### Computed values of surface energy and mean nearest-neighbour distance for films that contain germanium

For this report I calculated the surface energy and mean nearest-neighbour distance of 9 films that contain germanium with PET-MAD-S 1.6, using UPET 0.3.1, and the results are collected in the table.

\begin{tabular}{lrrrr}
\hline
crystal & crystal structure & film & surface energy (J/m²) & mean nearest-neighbour distance (Å) \\
\hline
Si2Ge3Sn2C(010) & Cm & 3.9 Å & 0.6 & 2.213 \\
Si2GeC(11-20) & R3m & 6.8 Å & 0.7 & 2.044 \\
ZnGeAsP(11-20) & R3m & 5.9 Å & 0.8 & 2.313 \\
SiGeO4(010) & Cc & 8.9 Å & 1.1 & 1.641 \\
Si2Ge3C(100) & Imm2 & 9.1 Å & 1.2 & 2.055 \\
CoIrSiGe(100) & P2\_1 & 9.4 Å & 1.3 & 2.357 \\
MgGeO3(001) & C2/c & 5.1 Å & 1.3 & 1.776 \\
HfPtGe2(100) & Pmn2\_1 & 5.7 Å & 1.4 & 2.596 \\
Ge2SiN4(010) & P2\_1/m & 7.6 Å & 2.5 & 1.733 \\
\hline
\end{tabular}

For these crystals, knowing the mean nearest-neighbour distance does not tell me much about the surface energy. I found the highest surface energy for Ge2SiN4(010), at 2.5 J/m², while the lowest belongs to Si2Ge3Sn2C(010), at 0.6 J/m².